Below you'll find 14 sulfur-doped crystals with their distance to the site's neighbours, maximum gap near the Fermi level and substitution energy. These are calculated values. The method was HSE06, run in the unnamed plane-wave code.

\begin{tabular}{lrrrrr}
\hline
crystal & crystal structure & defect & mean distance to neighbours (Å) & max. gap near the Fermi level (eV) & substitution energy (eV) \\
\hline
CdTe & wurtzite & S-doped, cell of 36 atoms & 2.605 & 1.496 & -0.2 \\
InCuO2 & R-3m & S-doped, cell of 28 atoms & 2.028 & 1.746 & 2.2 \\
Al2CuAgTe4 & I-4 & S-doped, cell of 32 atoms & 2.414 & 2.070 & -0.5 \\
BeTe & zinc blende & S-doped, cell of 54 atoms & 2.201 & 2.726 & -0.7 \\
Ta2O5 & Cmmm & S-doped, cell of 42 atoms & 2.385 & 2.785 & 4.1 \\
SrTiO3 & I4/mcm & S-doped, cell of 40 atoms & 2.294 & 2.902 & 4.4 \\
CaV2O6 & C2/m & S-doped, cell of 54 atoms & 2.044 & 3.369 & 2.9 \\
BaTiO3 & Amm2 & S-doped, cell of 40 atoms & 2.333 & 3.476 & 3.8 \\
TiAl2O5 & Cmcm & S-doped, cell of 48 atoms & 2.243 & 3.859 & 4.7 \\
YCuO2 & R-3m & S-doped, cell of 52 atoms & 2.019 & 3.941 & 2.8 \\
Ba2LaNbO6 & C2/m & S-doped, cell of 40 atoms & 2.495 & 4.195 & 2.8 \\
ZrSiO4 & I4\_1/a & S-doped, cell of 24 atoms & 2.160 & 4.300 & 5.5 \\
YGaO3 & Pnma & S-doped, cell of 40 atoms & 2.405 & 4.887 & 4.5 \\
Li7TaO6 & R3 & S-doped, cell of 56 atoms & 2.295 & 5.118 & 3.2 \\
\hline
\end{tabular}

I see no clear relation between substitution energy and distance to the site's neighbours in this table. The distance to the site's neighbours ranges from 2.019 Å for S-doped YCuO2 to 2.605 Å for S-doped CdTe. These are neutral defects. The energies are given for atoms exchanged with the pure elements.